Comparing mean nearest-neighbour distance and band gap across crystals of space group R-3

For this part of the report we calculated the mean nearest-neighbour distance and band gap of 10 crystals of space group R-3 using optB88-vdW in SIESTA, and the results are collected in the table.

```
crystal	mean nearest-neighbour distance (Å)	band gap (eV)
CsSbF6	2.10	4.24
NaNbO3	2.00	3.91
LiNbO3	1.95	3.77
CaTiO3	1.97	3.66
CdAsSe3	2.48	0.51
FeCl3	2.40	0.33
Sr2LaRuO6	2.13	0.27
Ba2LaRuO6	2.18	0.18
TiCl3	2.43	0.00
VBr3	2.55	0.00
```

In general, the band gap goes down as the mean nearest-neighbour distance goes up, although not in every case. CdAsSe3 and Ba2LaRuO6 depart from this pattern. The mean nearest-neighbour distance is larger for CdAsSe3 (2.48 Å) than for Ba2LaRuO6 (2.18 Å), yet the band gap of CdAsSe3, at 0.51 eV, is larger than the 0.18 eV found for Ba2LaRuO6.